The workflow computed volume per atom, transverse speed of sound and Poisson's ratio for 16 crystals of space group P-4m2 that contain phosphorus. It used PET-OMat-S as the method and UPET as the program. The results are collected in the following table.

| crystal | volume per atom (Å³) | transverse speed of sound (km/s) | Poisson's ratio |
|---|---|---|---|
| InB3P4 | 14.60 | 4.17 | 0.2584 |
| B2SbP | 14.80 | 4.54 | 0.1692 |
| Al2PN | 15.05 | 5.03 | 0.2588 |
| Ni2PCl | 15.70 | 2.17 | 0.3668 |
| GaBP2 | 15.92 | 4.51 | 0.2205 |
| Ni2PBr | 17.53 | 1.59 | 0.4081 |
| Al3AsP2 | 21.72 | 3.98 | 0.2595 |
| Al2AsP | 22.15 | 3.77 | 0.2582 |
| AlInP2 | 23.43 | 3.23 | 0.2745 |
| GaInP2 | 23.56 | 2.93 | 0.2657 |
| Ga2SbP | 25.24 | 2.75 | 0.2331 |
| In4SbP2N | 25.53 | 2.14 | 0.3189 |
| In3AsP2 | 27.48 | 2.46 | 0.2708 |
| In4SbAsP2 | 29.62 | 2.22 | 0.2789 |
| In2SbP | 31.28 | 2.17 | 0.2770 |
| In6Sb5P | 34.71 | 1.90 | 0.2958 |

- In this table, a higher Poisson's ratio tends to go with a lower transverse speed of sound. The tendency has exceptions.
- Compare Al3AsP2 with Ga2SbP. The Poisson's ratio is 0.2595 for Al3AsP2 and 0.2331 for Ga2SbP, so it is higher for Al3AsP2. The transverse speed of sound is 3.98 km/s for Al3AsP2 and 2.75 km/s for Ga2SbP, which is higher for Al3AsP2.
- Of the crystals in the table, 3 contain boron. Their mean Poisson's ratio is 0.2160. For the rest the mean is 0.2897.
- The Poisson's ratio ranges from 0.1692 for B2SbP to 0.4081 for Ni2PBr.